## Point defects in crystals that contain copper: substitution energy and density of states near the Fermi level

The following 9 point defects in crystals that contain copper were calculated with PBE in Quantum ESPRESSO 7.5, and the table gives their substitution energy and density of states near the Fermi level.

| crystal | crystal structure | defect | substitution energy (eV) | DOS within 0.4 eV of the Fermi level (states/eV per atom) |
|---|---|---|---|---|
| TiCuSb | P6_3/mmc | Zr-doped, cell of 36 atoms | -0.36 | 0.95 |
| Al4CuRh | I422 | Cd-doped, cell of 24 atoms | 0.84 | 0.42 |
| ZnCu5Te2S4 | P3m1 | Bi-doped, cell of 36 atoms | 0.42 | 0.40 |
| CuAu | P4/mmm | Ni-doped, cell of 32 atoms | 0.24 | 0.35 |
| Al2Cu | I4/mcm | Ga-doped, cell of 24 atoms | 0.18 | 0.35 |
| Al4Cu | I4/mmm | Ni-doped, cell of 25 atoms | -0.90 | 0.33 |
| Al2Cu2Ag | R3m | Ga-doped, cell of 35 atoms | 0.18 | 0.32 |
| InCuSeS | P3m1 | Zr-doped, cell of 36 atoms | -1.15 | 0.28 |
| CaCu2O3 | Pmmn | Li-doped, cell of 24 atoms | -2.20 | 0.27 |

Cd-doped Al4CuRh has the highest substitution energy in this set (0.84 eV). The lowest value is that of Li-doped CaCu2O3 (-2.20 eV). Crystals with a higher substitution energy tend to have a higher density of states near the Fermi level as well, though not in every case. A counterexample is Ni-doped CuAu against Zr-doped TiCuSb: its substitution energy is higher (0.24 eV against -0.36 eV), but its density of states near the Fermi level of 0.35 states/eV per atom is lower than the 0.95 states/eV per atom of Zr-doped TiCuSb.